For 12 point defects in crystals that contain bromine, the substitution energy and distance to the site's neighbours given here were calculated with PBEsol, using the unnamed plane-wave code.

| crystal | crystal structure | defect | substitution energy (eV) | mean distance to neighbours (Å) |
|---|---|---|---|---|
| Ti2BrN | P-6m2 | O-doped, −1% biaxial strain in the (0001) plane, cell of 36 atoms | -1.6 | 2.207 |
| K2AuBr4 | P4/mmm | Ca-doped, cell of 28 atoms | -1.5 | 3.074 |
| K2Na3Br5 | I4/mmm | Cs-doped, cell of 50 atoms | 0.3 | 3.362 |
| AlAuAsBr | Cc | Ga-doped, cell of 32 atoms | 0.5 | 2.655 |
| Cd2AsBr | P3m1 | Sb-doped, cell of 36 atoms | 1.0 | 2.618 |
| AuBr | – | Se-doped, sheet, cell of 36 atoms | 1.0 | 2.379 |
| NiBr2 | – | Te-doped, sheet, cell of 36 atoms | 1.5 | 2.552 |
| Ca2CuBr2O2 | – | Se-doped, sheet, cell of 28 atoms | 2.1 | 2.822 |
| NbBr2O | – | In-doped, sheet, cell of 32 atoms | 2.6 | 2.078 |
| Th2BrN2Cl | P2_1/m | Te-doped, cell of 24 atoms | 2.8 | 3.564 |
| Cs3RbI2Br2 | R-3m | S-doped, cell of 32 atoms | 2.9 | 3.618 |
| Li6BrClO2 | P4/mmm | Mn-doped, cell of 30 atoms | 3.4 | 1.915 |

With 3.4 eV, Mn-doped Li6BrClO2 shows the highest substitution energy of the set, while O-doped Ti2BrN, with -1.6 eV, shows the lowest. For this set of crystals, knowing the distance to the site's neighbours gives little indication of the substitution energy. Separating the 3 crystals that contain oxygen from the others gives mean substitution energy values of 2.7 eV and 0.8 eV respectively. The defect energies are for neutral defects, with atoms exchanged with the pure elements.